Films that contain bismuth: electron affinity, mean nearest-neighbour distance, minimum direct gap and surface energy

This memo covers 7 films that contain bismuth. Their electron affinity, mean nearest-neighbour distance, minimum direct gap and surface energy were calculated with Quantum ESPRESSO using PBE, and the results are tabulated below.

| crystal | crystal structure | film | electron affinity (eV) | mean nearest-neighbour distance (Å) | minimum direct gap (eV) | surface energy (J/m²) |
|---|---|---|---|---|---|---|
| NaBiSeS(100) | Pmn2_1 | 4.2 Å | 3.03 | 2.7380 | 1.37 | 0.202 |
| Bi2SeO2(101) | I4/mmm | 11.2 Å | 3.23 | 2.3644 | 1.51 | 0.352 |
| Na3Li3Bi2(11-20) | P-6m2 | 13.0 Å | 3.44 | 2.9657 | 0.21 | 0.301 |
| Ga5BiSb4(11-20) | R3m | 4.4 Å | 3.88 | 2.6612 | 1.22 | 0.324 |
| ZnHgBiBr(11-20) | P3m1 | 7.0 Å | 4.07 | 2.6906 | 0.77 | 0.065 |
| BiSb(010) | P2_1/m | 11.2 Å | 4.31 | 2.9142 | 0.16 | 0.361 |
| LiBiO3(11-20) | R-3c | 8.2 Å | 7.03 | 1.9731 | 0.17 | 1.002 |

There is a general tendency for the electron affinity to be smaller where the minimum direct gap is larger. Compare Bi2SeO2(101) with NaBiSeS(100): minimum direct gap 1.51 eV against 1.37 eV, electron affinity 3.23 eV against 3.03 eV. Here the larger minimum direct gap comes with a larger electron affinity, contrary to the tendency. The largest minimum direct gap belongs to Bi2SeO2(101) (1.51 eV) and the smallest to BiSb(010) (0.16 eV).